# Calculated mean nearest-neighbour distance, density and basal-plane lattice thermal conductivity at 300 K of crystals of space group P-4m2

We computed the mean nearest-neighbour distance, density and basal-plane lattice thermal conductivity at 300 K of 8 crystals of space group P-4m2 at the PET-OMat-S level in UPET, and the table gathers the values.

```
crystal	mean nearest-neighbour distance (Å)	density (g/cm³)	basal-plane lattice thermal conductivity at 300 K (W/(m K))
InAlSb2	2.753	4.817	14.4
GaAlP2	2.383	3.155	47.7
Mg2SeS	2.510	2.654	17.8
SiC3	1.699	3.286	196.8
ZnCdSe2	2.548	5.235	7.1
ScAlN2	1.981	3.297	99.4
Ga3InP4	2.415	4.191	46.6
Al3GaAs2N2	2.164	4.158	21.7
```

Broadly, where the basal-plane lattice thermal conductivity at 300 K is higher, the mean nearest-neighbour distance is smaller. The trend does not hold for InAlSb2 and ZnCdSe2. Although the basal-plane lattice thermal conductivity at 300 K of InAlSb2 is higher (14.4 W/(m K) versus 7.1 W/(m K)), its mean nearest-neighbour distance (2.753 Å) is larger than that of ZnCdSe2 (2.548 Å).